Each of the 13 films with (11-20) faces in this table has its work function and density of states near the Fermi level given, calculated with PBEsol in CP2K. All structures were first relaxed with PBE. The calculations here then started from them.

```
crystal	crystal structure	film	work function (eV)	DOS within 0.2 eV of the Fermi level (states/eV per atom)
ZnCuSeS(11-20)	P3m1	7.6 Å	5.7	0.455
Ga3CoCu(11-20)	P3m1	6.2 Å	4.8	0.530
IrRu(11-20)	WC type	6.8 Å	4.8	1.459
WSiC2(11-20)	P3m1	4.7 Å	4.5	0.424
AlCuTe2(11-20)	R-3m	6.0 Å	4.5	0.409
TaW2MoN4(11-20)	P3m1	5.8 Å	4.3	0.529
HfVWC3(11-20)	P3m1	6.3 Å	4.1	0.558
Ta6C2N(11-20)	P312	10.8 Å	3.7	0.573
CaV2As2(11-20)	P-3m1	5.9 Å	3.7	0.692
Hf4C3N(11-20)	R-3m	4.9 Å	3.7	0.476
HfTiCN(11-20)	R3m	9.5 Å	3.4	0.406
HfAl(11-20)	WC type	6.1 Å	3.3	0.512
ZrHfTi2N4(11-20)	R-3m	6.3 Å	3.1	0.537
```

The work function and the density of states near the Fermi level vary here without any clear connection. The density of states near the Fermi level ranges from 0.406 states/eV per atom for HfTiCN(11-20) up to 1.459 states/eV per atom for IrRu(11-20).